Listed below are 7 films that contain zinc. Their minimum direct gap and electron affinity were calculated in VASP with PBEsol+D3(BJ). Before these calculations, all structures were relaxed with PBE.

```
crystal         crystal structure    film  minimum direct gap (eV)  electron affinity (eV)
ZnCdO2(11-20)                P3m1   5.2 Å                    1.112                   4.750
Zn2SeS(10-10)              P6_3mc  10.3 Å                    1.517                   4.091
ZnSnO3(0001)                  R-3  19.1 Å                    1.545                   5.368
ZnCdTe2(11-20)                R3m   4.5 Å                    2.077                   3.409
ZnS(10-10)               wurtzite  10.0 Å                    2.158                   3.863
MgZnSe2(11-20)               P3m1   8.3 Å                    2.292                   3.775
CdZnS2(11-20)                 R3m   4.0 Å                    2.360                   3.772
```

On the whole, the larger the minimum direct gap, the smaller the electron affinity. Against the trend, MgZnSe2(11-20) has a larger minimum direct gap than ZnCdTe2(11-20), 2.292 eV against 2.077 eV, while its electron affinity of 3.775 eV is larger than the 3.409 eV of ZnCdTe2(11-20). The minimum direct gap of Zn2SeS(10-10) (1.517 eV) is close to that of ZnSnO3(0001) (1.545 eV), while their electron affinity differs clearly, 4.091 eV against 5.368 eV.